Films with (110) faces: calculated work function, density of states near the Fermi level and surface energy

The work function, density of states near the Fermi level and surface energy shown in the table for 11 films with (110) faces are not measured but computed, using PBEsol as implemented in Quantum ESPRESSO 7.5.

| crystal | crystal structure | film | work function (eV) | DOS within 0.2 eV of the Fermi level (states/eV per atom) | surface energy (J/m²) |
|---|---|---|---|---|---|
| W2MoSi6(110) | Fmmm | 5.9 Å | 4.91 | 0.5 | 2.76 |
| WMo(110) | Cmme | 5.1 Å | 4.32 | 1.0 | 3.45 |
| MoAs(110) | I4_1md | 5.9 Å | 4.53 | 0.7 | 1.83 |
| HfTa2C3(110) | I4/mmm | 4.5 Å | 3.30 | 0.4 | 2.06 |
| AuPt(110) | P4/mmm | 11.9 Å | 5.62 | 0.9 | 1.75 |
| TiAlCoRh(110) | P4mm | 6.4 Å | 4.76 | 0.5 | 1.97 |
| Au(110) | fcc | 4.3 Å | 5.32 | 0.4 | 1.32 |
| Ta2AlGa(110) | Pmmm | 4.6 Å | 4.92 | 0.8 | 1.87 |
| IrO2(110) | Pa-3 | 3.4 Å | 5.05 | 0.3 | 1.98 |
| ScAg(110) | CsCl type | 14.4 Å | 3.69 | 1.0 | 1.29 |
| In2Pt(110) | antifluorite | 4.5 Å | 4.34 | 0.5 | 0.99 |

Comparing the work function with the density of states near the Fermi level across the table, we find no consistent pattern connecting them. AuPt(110) stands out with a work function of 5.62 eV, the largest in the table, while the work function of HfTa2C3(110), at 3.30 eV, is the smallest. W2MoSi6(110) and Ta2AlGa(110) have nearly the same work function, 4.91 eV and 4.92 eV, yet their density of states near the Fermi level differs clearly, at 0.5 states/eV per atom and 0.8 states/eV per atom respectively.